**Change in volume per atom and distance to the site's neighbours across magnesium-doped crystals**

The change in volume per atom and distance to the site's neighbours in this table came from r2SCAN calculations run in VASP, one for each of the 8 magnesium-doped crystals.

| crystal | crystal structure | defect | change in volume (%) | mean distance to neighbours (Å) |
|---|---|---|---|---|
| CaWO4 | I4_1/a | Mg-doped, cell of 24 atoms | -4.359 | 2.3362 |
| Al3Ga3PN5 | P3m1 | Mg-doped, cell of 36 atoms | 0.706 | 2.0965 |
| Zn3Al5 | P2/m | Mg-doped, cell of 32 atoms | 1.317 | 2.8385 |
| Ru | hcp | Mg-doped, cell of 36 atoms | 0.520 | 2.7251 |
| Co3S4 | Fd-3m | Mg-doped, cell of 28 atoms | 3.187 | 2.4516 |
| ScNi2 | cubic Laves | Mg-doped, cell of 24 atoms | -0.596 | 2.8580 |
| LiZrAlPd | F-43m | Mg-doped, cell of 32 atoms | 1.305 | 2.8007 |
| AlGa3P2N2 | P3m1 | Mg-doped, cell of 32 atoms | 0.284 | 2.1745 |

Knowing the change in volume per atom of a crystal in this set told us little about its distance to the site's neighbours.